**Net spin moment per atom and work function for films that contain nickel**

Here we look at 11 films that contain nickel. Their net spin moment per atom and work function were calculated with PBEsol, using Quantum ESPRESSO 7.5, and are collected in the table. A relaxation with PBE preceded these calculations and provided the crystal structures.

\begin{tabular}{lrrrr}
\hline
crystal & crystal structure & film & net moment per atom (μB) & work function (eV) \\
\hline
NiCuAuPt3(100) & – & 9 Å, Ni at the surface & 0.23 & 5.024 \\
NiPdPt2(110) & Pmmm & 8.9 Å & 0.42 & 5.510 \\
Ni2AuPt(110) & – & 8 Å, Au at the surface & 0.43 & 5.244 \\
NiPt(110) & – & 8 Å, Pt at the surface & 0.55 & 5.379 \\
Fe2NiW2(001) & – & 7 Å, W at the surface & 0.90 & 4.986 \\
FeNi2Pt(101) & – & 8 Å, Pt at the surface & 1.10 & 5.383 \\
Fe3Ni5Ru2(110) & – & 9 Å, Ru at the surface & 1.47 & 4.978 \\
MnNi2(110) & – & 8 Å, Ni at the surface & 1.61 & 4.538 \\
FeNi(101) & – & 10 Å, Fe at the surface & 1.70 & 5.024 \\
MnFeNi(110) & – & 8 Å, Fe at the surface & 2.36 & 4.540 \\
Fe4Ni(001) & – & 7 Å, Fe at the surface & 2.41 & 3.933 \\
\hline
\end{tabular}

The largest work function in the table is that of NiPdPt2(110), at 5.510 eV. At the other end stands Fe4Ni(001), with 3.933 eV. Crystals with a larger net spin moment per atom mostly have a smaller work function. A case that runs against it is FeNi2Pt(101), whose net spin moment per atom of 1.10 μB exceeds the 0.23 μB of NiCuAuPt3(100), while its work function of 5.383 eV is larger than the value for NiCuAuPt3(100), 5.024 eV. The 5 crystals that contain platinum have a mean work function of 5.308 eV. The others have a mean of 4.667 eV.